## A comparison of density, shear modulus and elastic constant C11 in crystals that contain lithium

Listed below are the density, shear modulus and elastic constant C11 of 17 crystals that contain lithium, as obtained from calculations at the MACE-MPA-0+D3(BJ) level with MACE.

```
crystal	density (g/cm³)	shear modulus (GPa)	C11 (GPa)
BaLi2Ta2O7 (I4/mmm)	7.030	67.1	271
Li2TaSbO6 (R3)	6.127	39.0	205
Li7Au2N3 (R-3m)	5.979	45.9	142
Li2TaPO6 (R-3)	5.932	121.4	333
Li2TaAsO6 (R3)	5.854	50.4	243
Li2TaVO6 (R-3)	5.650	99.9	292
Li2TaPO6 (R3)	5.599	52.7	279
LiAlCd2Te4 (I-42m)	5.004	11.7	42
LiCoO2 (R-3m)	4.915	70.8	332
Li2TiTeO6 (R3)	4.722	94.8	252
LiInSe2 (P-4m2)	4.567	14.5	70
Li4GaIn3Se8 (R3m)	4.472	13.7	64
Li4Ga3InSe8 (R3m)	4.339	13.9	62
NaLiTe (P4/nmm)	3.725	15.0	60
Li2ReCl6 (R-3)	3.449	7.7	50
LiMg2AlSe4 (I-42m)	3.405	18.5	60
Li7Cu2N3 (R-3m)	2.870	44.1	139
```

The data suggest a general tendency: where the shear modulus is higher, the elastic constant C11 is usually higher too. One departure from the trend concerns NaLiTe and Li4GaIn3Se8. With 15.0 GPa against 13.7 GPa, NaLiTe has the higher shear modulus, but its elastic constant C11 (60 GPa) is lower than that of Li4GaIn3Se8 (64 GPa). With a shear modulus of 121.4 GPa, Li2TaPO6 (R-3) stands at the top of the set. Li2ReCl6 stands at the bottom, with 7.7 GPa. In the sequence Li2TaPO6 (R3) 52.7 GPa, Li2TaAsO6 50.4 GPa, Li2TaSbO6 39.0 GPa, only one element changes, descending one group of the periodic table, and each step lowers the shear modulus. Averaged over the 8 crystals that contain oxygen, the shear modulus is 74.5 GPa. The remaining crystals average 20.6 GPa.